For 11 crystals that contain lanthanum I computed the heat capacity at 300 K, entropy at 298 K and mean nearest-neighbour distance with PET-OMAD-S. The calculations were carried out in UPET 0.3.1, and the table summarizes the results.

<table>
<tr><th>crystal</th><th>isobaric heat capacity at 300 K (J/(K·mol of atoms))</th><th>entropy at 298 K (J/(K·mol of atoms))</th><th>mean nearest-neighbour distance (Å)</th></tr>
<tr><td>LaNi2B2C (I4/mmm)</td><td>20</td><td>23.0</td><td>1.8865</td></tr>
<tr><td>LaOs2Si2 (I4/mmm)</td><td>23</td><td>30.9</td><td>2.5605</td></tr>
<tr><td>LaAlSi (I4_1md)</td><td>23</td><td>31.6</td><td>2.6984</td></tr>
<tr><td>KLaO2 (R-3m)</td><td>23</td><td>28.7</td><td>2.5550</td></tr>
<tr><td>LaY3S4 (Pm-3m)</td><td>23</td><td>31.0</td><td>2.7788</td></tr>
<tr><td>LaNi2P2 (I4/mmm)</td><td>24</td><td>31.2</td><td>2.4378</td></tr>
<tr><td>CsLaS2 (R-3m)</td><td>24</td><td>41.8</td><td>3.0489</td></tr>
<tr><td>La4P3Se (Pm-3m)</td><td>25</td><td>38.0</td><td>3.0016</td></tr>
<tr><td>La2PTe (P4/mmm)</td><td>25</td><td>42.7</td><td>3.0989</td></tr>
<tr><td>LaYSn6 (Fm-3m)</td><td>25</td><td>49.1</td><td>3.3205</td></tr>
<tr><td>LaSnPb2 (P4/mmm)</td><td>26</td><td>54.3</td><td>3.4238</td></tr>
</table>

On the whole, the entropy at 298 K rises with the mean nearest-neighbour distance: where the mean nearest-neighbour distance is larger, the entropy at 298 K is mostly higher too. This does not hold for LaOs2Si2 and LaNi2P2. Although LaOs2Si2 has the larger mean nearest-neighbour distance (2.5605 Å against 2.4378 Å), its entropy at 298 K (30.9 J/(K·mol of atoms)) is lower than that of LaNi2P2 (31.2 J/(K·mol of atoms)). At 3.4238 Å, the mean nearest-neighbour distance of LaSnPb2 is the largest in the table. The smallest mean nearest-neighbour distance, 1.8865 Å, belongs to LaNi2B2C.